# The densities of crystals of space group P4/mmm

For this report I calculated the densities of 21 crystals of space group P4/mmm with optB86b-vdW, using VASP, and the results are collected in the table. I did not calculate the mean atomic mass, since it can be worked out from the chemical formula alone.

\begin{tabular}{lrr}
\hline
crystal & mean atomic mass (u) & density (g/cm³) \\
\hline
Nb5Mo3 & 94 & 9.199 \\
MgZr2N3Cl & 41 & 4.913 \\
Al7Cd & 38 & 3.611 \\
RbCoF3 & 40 & 4.836 \\
TaCrN2 & 65 & 10.981 \\
NiW & 121 & 15.338 \\
TiTaAl5W & 68 & 7.177 \\
Ba2GeSnO6 & 56 & 7.012 \\
AlIn3 & 93 & 6.340 \\
Al7Pb & 50 & 4.345 \\
NbMo3 & 95 & 9.826 \\
TaCrC2 & 64 & 10.448 \\
Al5RhW2 & 76 & 8.421 \\
RbWP2F & 70 & 5.824 \\
TaMoC2 & 75 & 11.626 \\
TaWC2 & 97 & 14.981 \\
ZnGaCu2 & 66 & 8.328 \\
HfNbSi2 & 82 & 7.587 \\
WMoSi4 & 65 & 7.995 \\
NbAl6W & 55 & 5.895 \\
HfNbGe2 & 104 & 9.119 \\
\hline
\end{tabular}

The density ranges from 3.611 g/cm³ for Al7Cd to 15.338 g/cm³ for NiW. There is a rough trend in the table. The crystals with a higher mean atomic mass usually also have a higher density. I noticed at least one case that does not fit. With 93 u, the mean atomic mass of AlIn3 is higher than the 64 u of TaCrC2, but the density of AlIn3 is lower, at 6.340 g/cm³ against 10.448 g/cm³. Density is the mean atomic mass divided by the volume per atom. For AlIn3 the volume per atom is 24.32 Å³, and for TaCrC2 it is 10.21 Å³. This is why AlIn3 is less dense than TaCrC2, even though its atoms are heavier. The comparison of HfNbSi2 with TaCrN2 breaks the tendency too: HfNbSi2 has a higher mean atomic mass, 82 u rather than 65 u, but a density that is lower, 7.587 g/cm³ rather than 10.981 g/cm³. Although the atoms of HfNbSi2 are heavier, it is less dense than TaCrN2 because they take up more room, 17.92 Å³ per atom against 9.87 Å³. Since density is the mean atomic mass over the volume per atom, this fully explains the difference. I also looked at the series TaCrC2 10.448 g/cm³, TaMoC2 11.626 g/cm³, TaWC2 14.981 g/cm³. Here a single element is replaced by the next one down its group, and each replacement raises the density. Calculations of this kind say nothing about whether all of these crystals can be made, and a few of them have only been described on paper.